Net spin moment per atom and formation energy across crystals of space group P4/mmm

For 16 crystals of space group P4/mmm, the net spin moment per atom and formation energy were calculated with PBE using Quantum ESPRESSO, and the results are collected below.

\begin{tabular}{lrr}
\hline
crystal & net moment per atom (μB) & formation energy (eV/atom) \\
\hline
MnCoNi6 & 1.15 & -0.05 \\
Mn2NiAg & 2.11 & 0.12 \\
Ba2TiTaO6 & 0.02 & -3.01 \\
La2VFeO6 & 0.47 & -2.62 \\
BaSr2Ru3O9 & 0.41 & -1.75 \\
MnZnPb2O4 & 0.00 & -1.05 \\
Fe2Ni2N & 1.26 & 0.00 \\
Fe2CoRhN & 1.44 & 0.02 \\
Cr6PdRuN2 & 0.47 & -0.21 \\
FeNiAu2 & 0.94 & 0.14 \\
TiRuPb2O6 & 0.08 & -1.61 \\
Ba2TaRuO6 & 0.11 & -2.42 \\
Fe2NiPt & 1.66 & -0.13 \\
CrWO6 & 0.03 & -1.62 \\
Mn6Ga2CN & 0.73 & -0.24 \\
K2FeCuCl6 & 0.45 & -1.20 \\
\hline
\end{tabular}

FeNiAu2 has the highest formation energy in the table, at 0.14 eV/atom, and Ba2TiTaO6 the lowest, at −3.01 eV/atom. As a rule, the net spin moment per atom and the formation energy go up together here, though not in every case. It does not hold for La2VFeO6 and MnZnPb2O4. Here the crystal with the larger net spin moment per atom, La2VFeO6 (0.47 μB against 0.00 μB), is also the one whose formation energy is lower (−2.62 eV/atom against −1.05 eV/atom). The same break in the trend shows up for Fe2NiPt and FeNiAu2. Although Fe2NiPt has the larger net spin moment per atom of the two (1.66 μB versus 0.94 μB), its formation energy (−0.13 eV/atom) is lower than that of FeNiAu2 (0.14 eV/atom). For the 7 crystals that contain oxygen, the mean formation energy is −2.01 eV/atom, while the other crystals average −0.17 eV/atom.